The table below lists volume per atom and density for 10 crystals of two elements, calculated with EAM in LAMMPS. Unlike the other columns, the mean atomic mass is taken from the formula rather than calculated.

| crystal | structure | volume per atom (Å³) | density (g/cm³) | mean atomic mass (u) |
|---|---|---|---|---|
| FeNi | Pmmn | 11.3 | 8.44 | 57.3 |
| Fe3Ni5 | Pm | 11.2 | 8.57 | 57.6 |
| Ni2Pd | P-3m1 | 12.5 | 9.93 | 74.6 |
| Co7Pd3 | P3m1 | 12.4 | 9.78 | 73.2 |
| Ta6Mo | C2/m | 17.6 | 15.90 | 168.8 |
| FeCo7 | P4/mmm | 11.2 | 8.67 | 58.5 |
| CoCu2 | fluorite | 14.2 | 7.25 | 62.0 |
| AlPb | C2/m | 24.5 | 7.93 | 117.1 |
| WMo | R3 | 16.6 | 14.04 | 139.9 |
| Pd5Pt3 | R-3m | 14.7 | 15.82 | 139.7 |

For the 3 entries that contain iron, the mean volume per atom is 11.2 Å³. The remaining entries give 16.1 Å³. In most pairs of crystals, the one with the higher mean atomic mass also has the larger volume per atom. The tendency does not hold for WMo and AlPb. Although WMo has the higher mean atomic mass, 139.9 u compared with 117.1 u, its volume per atom of 16.6 Å³ is smaller than the 24.5 Å³ of AlPb.